# Distance to the site's neighbours, change in volume per atom and maximum gap near the Fermi level in point defects in crystals that contain oxygen

For 12 point defects in crystals that contain oxygen, distance to the site's neighbours, change in volume per atom and maximum gap near the Fermi level were calculated with r2SCAN, using GPAW 26.7.0. The results are collected below.

```
crystal	crystal structure	defect	mean distance to neighbours (Å)	change in volume (%)	max. gap near the Fermi level (eV)
Ta2O5	C2/c	10% N	1.982	1.650	1.773
Ta3VO10	Amm2	10% N	1.985	3.534	1.222
ZrGeO4	Pmn2_1	Ta-doped, cell of 24 atoms	2.003	-0.284	2.357
GeO2	rutile	12.5% F	2.096	7.406	1.249
Ba2TiSnO6	Fm-3m	Pb-doped, cell of 40 atoms	2.143	1.365	2.131
BaHf2PbO6	Pmm2	16.7% N	2.231	2.734	1.512
ScAl2InO6	P-3m1	Cl-doped, cell of 40 atoms	2.243	4.203	3.196
Mg7ZnO8	Cmmm	14.3% Au	2.275	6.788	0.619
TaAlO4	Pbcn	3.12% Cl	2.344	2.126	3.786
La2TaNbO8	C2	Y-doped, cell of 24 atoms	2.404	-2.990	4.345
TiVO3	R3c	25% Pb	2.498	5.818	0.305
KBrO3	R3m	25% Ba	2.945	-3.942	3.313
```

GeO2 with 12.5% F and KBrO3 with 25% Ba mark the two ends of the range in change in volume per atom, with 7.406 % and -3.942 %. Most crystals with a larger change in volume per atom have a smaller maximum gap near the Fermi level, with some exceptions. The trend does not always hold. Cl-doped ScAl2InO6 has a larger change in volume per atom than Ta2O5 with 10% N (4.203 % against 1.650 %), yet its maximum gap near the Fermi level is larger: 3.196 eV compared with 1.773 eV.